Density and lattice parameter a of crystals of the Cu3Au type, calculated values

Here are the calculated density and lattice parameter a for 11 crystals of the Cu3Au type, obtained with PBE in VASP. The mean atomic mass column comes from the formula, not from the calculations.

| crystal | density (g/cm³) | mean atomic mass (u) | a (Å) |
|---|---|---|---|
| ZnS3 | 3.96 | 40.4 | 4.075 |
| PtTe3 | 9.74 | 144.5 | 4.619 |
| Ga3O | 5.82 | 56.3 | 4.026 |
| Pt3Te | 16.75 | 178.2 | 4.134 |
| Dy3Re | 11.48 | 168.4 | 4.607 |
| Ga3Se | 5.58 | 72.0 | 4.428 |
| MoSi3 | 5.38 | 45.1 | 3.827 |
| AsSe3 | 6.37 | 78.0 | 4.333 |
| TiZn3 | 6.72 | 61.0 | 3.921 |
| CsAg3 | 6.64 | 114.1 | 4.854 |
| Ga3S | 5.01 | 60.3 | 4.325 |

- On the whole, the mean atomic mass is higher where the lattice parameter a is larger.
- Not every pair follows the tendency. Ga3Se has a larger lattice parameter a than Pt3Te (4.428 Å against 4.134 Å), yet its mean atomic mass of 72.0 u is lower than the 178.2 u of Pt3Te.
- The lattice parameter a increases step by step along Ga3O 4.026 Å, Ga3S 4.325 Å, Ga3Se 4.428 Å, where only one element moves down a group.
- CsAg3 has the largest lattice parameter a in the table (4.854 Å). The smallest lattice parameter a belongs to MoSi3 (3.827 Å).